Computed density, band gap and volume per atom for crystals that contain copper

The 8 crystals that contain copper in the table below were treated with LDA+U in VASP, and their calculated density, band gap and volume per atom are listed. The column for mean atomic mass requires no calculation, since it is fixed by the formula of each crystal.

```
crystal,density (g/cm³),band gap (eV),volume per atom (Å³),mean atomic mass (u)
CuAgHgSnSe4 (I-4),6.713,0.00,24.94,100.83
CdCuAgSnSe4 (I-4),6.016,0.00,24.79,89.80
Al2CuAsTe2 (I-4m2),4.963,1.07,24.96,74.61
Al2CuAsSe2 (I-4m2),4.538,1.07,21.37,58.40
GaCuS2 (R-3m),4.446,0.56,18.43,49.35
AlGa2Cu3S6 (C2/m),4.168,0.78,18.24,45.79
Al2GaCu3S6 (C2/m),3.885,1.08,18.05,42.22
AlCuS2 (R-3m),3.598,1.48,17.84,38.66
```

At 6.713 g/cm³, the density of CuAgHgSnSe4 is the highest in the set. The lowest value, 3.598 g/cm³, belongs to AlCuS2. Without exception, the crystals occupy the same positions whether they are ranked by mean atomic mass or by density.